**Results: volume per atom, formation energy and density for crystals of four elements**

For 10 crystals of four elements I calculated the volume per atom, formation energy and density with r2SCAN, using the unnamed code. The results are in the table.

```json
[
  {"crystal": "RbKCuBr4", "structure": "I-4m2", "volume per atom (Å³)": 37.81, "formation energy (eV/atom)": -1.304, "density (g/cm³)": 3.186},
  {"crystal": "Ga2In4Sb5P", "structure": "P3m1", "volume per atom (Å³)": 31.45, "formation energy (eV/atom)": -0.220, "density (g/cm³)": 5.449},
  {"crystal": "Al2GaSbAs2", "structure": "P3m1", "volume per atom (Å³)": 24.98, "formation energy (eV/atom)": -0.413, "density (g/cm³)": 4.379},
  {"crystal": "LaPd3I2N2", "structure": "Cc", "volume per atom (Å³)": 23.70, "formation energy (eV/atom)": -0.299, "density (g/cm³)": 6.480},
  {"crystal": "In4SbPN2", "structure": "Cm", "volume per atom (Å³)": 22.21, "formation energy (eV/atom)": 0.114, "density (g/cm³)": 5.982},
  {"crystal": "NaLuRhSb", "structure": "P4_222", "volume per atom (Å³)": 20.91, "formation energy (eV/atom)": -0.468, "density (g/cm³)": 8.390},
  {"crystal": "Ga3BSbP3", "structure": "Pmm2", "volume per atom (Å³)": 19.75, "formation energy (eV/atom)": -0.222, "density (g/cm³)": 4.568},
  {"crystal": "Hf2Si4Ge5C", "structure": "P3m1", "volume per atom (Å³)": 18.96, "formation energy (eV/atom)": 0.358, "density (g/cm³)": 6.162},
  {"crystal": "PtIr7SiGe7", "structure": "Cm", "volume per atom (Å³)": 15.51, "formation energy (eV/atom)": -0.413, "density (g/cm³)": 13.899},
  {"crystal": "Sr3TaNb2O9", "structure": "P-3m1", "volume per atom (Å³)": 13.16, "formation energy (eV/atom)": -3.112, "density (g/cm³)": 6.506}
]
```

Of all entries, RbKCuBr4 comes out with the largest volume per atom (37.81 Å³). The smallest volume per atom is that of Sr3TaNb2O9, at 13.16 Å³. On the whole, the density is lower where the volume per atom is larger. I note LaPd3I2N2 against Ga3BSbP3 as an exception: the volume per atom is 23.70 Å³ vs. 19.75 Å³, so the volume per atom of LaPd3I2N2 is larger, while its density, 6.480 g/cm³, is higher than the 4.568 g/cm³ I get for Ga3BSbP3. The heavier atoms of LaPd3I2N2, 92.50 u on average against 54.33 u for Ga3BSbP3, make it the denser crystal, even with its larger volume per atom. Density is mean atomic mass over volume per atom, so nothing else is needed to explain this.